## Selected point defects in crystals that contain carbon: calculated distance to the site's neighbours, change in volume per atom and maximum gap near the Fermi level

Listed below are 11 point defects in crystals that contain carbon with their distance to the site's neighbours, change in volume per atom and maximum gap near the Fermi level. All values were computed with r2SCAN using the unnamed plane-wave code.

```
crystal,crystal structure,defect,mean distance to neighbours (Å),change in volume (%),max. gap near the Fermi level (eV)
CaC2,C2/m,"N-doped, cell of 24 atoms",1.1792,-1.505,2.309
MgCN2,P6_3/mmc,12.5% B,1.3238,0.301,3.851
Na2CO3,C2/m,12.5% B,1.3544,0.581,4.476
K2CO3,C2/c,12.5% B,1.3580,0.606,4.224
C,diamond,3.12% N,1.5985,0.577,3.728
Y2C3N6,C2/m,16.7% As,1.7851,25.778,1.602
In2CS,R3m,"Si-doped, cell of 52 atoms",1.7863,-0.946,0.327
SiC2,P3m1,2.78% Ga,1.8308,2.847,0.299
GeC,wurtzite,"Co-doped, cell of 48 atoms",1.9254,-0.396,0.980
ThCN,C2/m,"Zr-doped, cell of 24 atoms",2.2157,-3.231,1.617
Mg2C,antifluorite,"Pb-doped, cell of 48 atoms",2.6029,2.865,0.673
```

A larger distance to the site's neighbours mostly goes with a smaller maximum gap near the Fermi level in these crystals. Counter to this, K2CO3 with 12.5% B combines a larger distance to the site's neighbours than N-doped CaC2 (1.3580 Å against 1.1792 Å) with a larger maximum gap near the Fermi level (4.224 eV against 2.309 eV).

Comparison of Zr-doped ThCN with Si-doped In2CS gives a further exception. For distance to the site's neighbours, Zr-doped ThCN gives 2.2157 Å and Si-doped In2CS gives 1.7863 Å, so Zr-doped ThCN has the larger distance to the site's neighbours. For maximum gap near the Fermi level, Zr-doped ThCN gives 1.617 eV and Si-doped In2CS gives 0.327 eV, so the maximum gap near the Fermi level of Zr-doped ThCN is larger. No crystal in the table exceeds Na2CO3 with 12.5% B in maximum gap near the Fermi level (4.476 eV), and none falls below SiC2 with 2.78% Ga (0.299 eV).